This table covers 10 cadmium-doped crystals that contain platinum. For each one it gives the change in volume per atom and density of states near the Fermi level. We calculated these with r2SCAN, using the unnamed code.

| crystal | crystal structure | defect | change in volume (%) | DOS within 0.4 eV of the Fermi level (states/eV per atom) |
|---|---|---|---|---|
| ScInPdPt | F-43m | Cd-doped, cell of 32 atoms | -0.15 | 0.464 |
| InPt7 | Fm-3m | Cd-doped, cell of 64 atoms | -0.10 | 1.099 |
| In2Pt | antifluorite | Cd-doped, cell of 24 atoms | -0.07 | 0.392 |
| ZnAgPt2 | P4/mmm | Cd-doped, cell of 32 atoms | 0.31 | 0.361 |
| Cu6PtAs | Fm-3m | Cd-doped, cell of 32 atoms | 1.13 | 0.355 |
| AlPt3 | Cu3Au type | Cd-doped, cell of 32 atoms | 1.16 | 0.618 |
| Al6Ni2CuPt | P3m1 | Cd-doped, cell of 30 atoms | 1.64 | 0.240 |
| Al4CuPt | R-3m | Cd-doped, cell of 24 atoms | 1.75 | 0.335 |
| AlPt2 | Pnma | Cd-doped, cell of 24 atoms | 1.80 | 0.362 |
| Al4CuPt3 | R3 | Cd-doped, cell of 32 atoms | 1.87 | 0.239 |

- In the table, the density of states near the Fermi level ranges from 0.239 states/eV per atom for Cd-doped Al4CuPt3 to 1.099 states/eV per atom for Cd-doped InPt7. So Cd-doped InPt7 has the highest density of states near the Fermi level and Cd-doped Al4CuPt3 the lowest density of states near the Fermi level.
- There is a trend in the table. Crystals with a larger change in volume per atom tend to have a lower density of states near the Fermi level.
- Compare Cd-doped AlPt3 with Cd-doped In2Pt. The change in volume per atom is larger for Cd-doped AlPt3 (1.16 %) than for Cd-doped In2Pt (-0.07 %). But the density of states near the Fermi level of Cd-doped AlPt3 (0.618 states/eV per atom) is higher than that of Cd-doped In2Pt (0.392 states/eV per atom).
- We split the table into two groups. The 3 crystals that contain indium have a mean density of states near the Fermi level of 0.652 states/eV per atom. The others average 0.359 states/eV per atom.